A table of maximum shift of a host atom, defect formation energy and outward shift of the neighbours for point defects in crystals that contain germanium

The table below lists the maximum shift of a host atom, defect formation energy and outward shift of the neighbours of 12 point defects in crystals that contain germanium, all calculated with MACE-MPA-0 in MACE.

| crystal | crystal structure | defect | max. shift of a host atom (Å) | defect formation energy (eV) | mean outward shift of neighbours (Å) |
|---|---|---|---|---|---|
| SiGe | Amm2 | Si-on-Ge antisite (next to 1 Ge and 3 Si), −1.2% biaxial strain in the (100) plane, cell of 32 atoms | 0.041 | −0.076 | −0.037 |
| Cu3Ge | P6_3/mmc | Cu-on-Ge antisite, cell of 24 atoms | 0.028 | −0.036 | −0.024 |
| Si5Ge | Cm | Ge-on-Si antisite (site 5 of 10), cell of 36 atoms | 0.044 | 0.140 | 0.033 |
| MgZnGe2O6 | R3 | Mg-on-Ge antisite (site 2 of 2), cell of 40 atoms | 0.203 | 1.022 | 0.119 |
| Si4Ge3Sn | P3m1 | Sn vacancy, cell of 31 atoms | 0.553 | 1.126 | −0.445 |
| ZnGeN2 | R-3m | N vacancy, cell of 27 atoms | 0.373 | 1.414 | −0.120 |
| Ge7Sn | Pmn2_1 | Ge vacancy (site 6 of 7), cell of 31 atoms | 0.560 | 1.988 | −0.242 |
| SiGe5N8 | R-3m | N vacancy (next to 4 Ge), cell of 27 atoms | 0.200 | 2.264 | −0.049 |
| La3CuGeSe7 | P6_3 | Ge-on-Se antisite (site 1 of 3), cell of 24 atoms | 0.261 | 2.518 | −0.261 |
| Si5Ge2 | R3m | Si vacancy (site 3 of 10), cell of 41 atoms | 1.983 | 2.569 | −0.541 |
| Si3Ge2C5 | P3m1 | C-on-Ge antisite (site 1 of 2), cell of 40 atoms | 0.260 | 2.597 | −0.254 |
| GeC | P3m1 | Ge vacancy (site 4 of 5), cell of 29 atoms | 0.254 | 5.591 | 0.248 |

The maximum shift of a host atom is largest for the Si vacancy in Si5Ge2 (1.983 Å) and smallest for the Cu-on-Ge antisite in Cu3Ge (0.028 Å). A larger outward shift of the neighbours and a smaller maximum shift of a host atom tend to go together in these crystals, even if not every crystal fits the pattern. Look at the Ge vacancy in GeC and the Si-on-Ge antisite in SiGe to see that the rule is not strict: the Ge vacancy in GeC has a larger outward shift of the neighbours (0.248 Å against −0.037 Å), but a larger maximum shift of a host atom (0.254 Å against 0.041 Å).